6 films that contain oxygen listed. Their ionisation energy, band gap and electron affinity were calculated with HISS, run in the unnamed code. Crystal structures: relaxed with HSE06 first. The values here were calculated on those.

| crystal | crystal structure | film | ionisation energy (eV) | band gap (eV) | electron affinity (eV) |
|---|---|---|---|---|---|
| Li2O(311) | antifluorite | 18.0 Å | 5.67 | 4.589 | 1.084 |
| Ga2O3(100) | Pbcn | 14.7 Å | 8.14 | 5.106 | 3.035 |
| CaO2(010) | C2/c | 3.5 Å | 6.93 | 5.410 | 1.522 |
| BaMoO4(001) | I4_1/a | 9.5 Å | 8.71 | 6.362 | 2.348 |
| CaWO4(101) | I4_1/a | 9.5 Å | 7.91 | 6.834 | 1.078 |
| BeO(101) | P4_2/mnm | 9.3 Å | 9.09 | 8.002 | 1.087 |

Where the band gap is larger, the ionisation energy is mostly higher as well. One case that does not fit: CaO2(010) against Ga2O3(100). The band gap of CaO2(010) is larger (5.410 eV against 5.106 eV). Its ionisation energy is lower (6.93 eV against 8.14 eV).